Calculated Debye temperature and longitudinal speed of sound of crystals of three elements

VASP calculations at the PBEsol level were carried out for 10 crystals of three elements, and the resulting Debye temperature and longitudinal speed of sound are tabulated below.

```
crystal     structure  elastic Debye temperature (K)  longitudinal speed of sound (km/s)
Cu4ICl3         P-43m                         196.84                               3.859
GeSnS2             Pm                         273.83                               4.007
WPN              P3m1                         546.70                               6.663
Sc3GaN4          Pmmm                         791.25                               8.947
ZrCuSn2        P4/nmm                         301.45                               4.536
ZrHfN2           C2/m                         580.81                               6.844
HfSiS4       I4_1/amd                         386.84                               5.866
ZrCoAs   half-Heusler                         444.76                               6.068
AgAsN2          I-42d                         362.20                               5.463
ZrTiAg         P4/nmm                         305.93                               4.882
```

Sorting by Debye temperature reproduces the order by longitudinal speed of sound exactly, with no crystal out of place. The 4 crystals that contain nitrogen have a mean longitudinal speed of sound of 6.979 km/s, the others one of 4.870 km/s.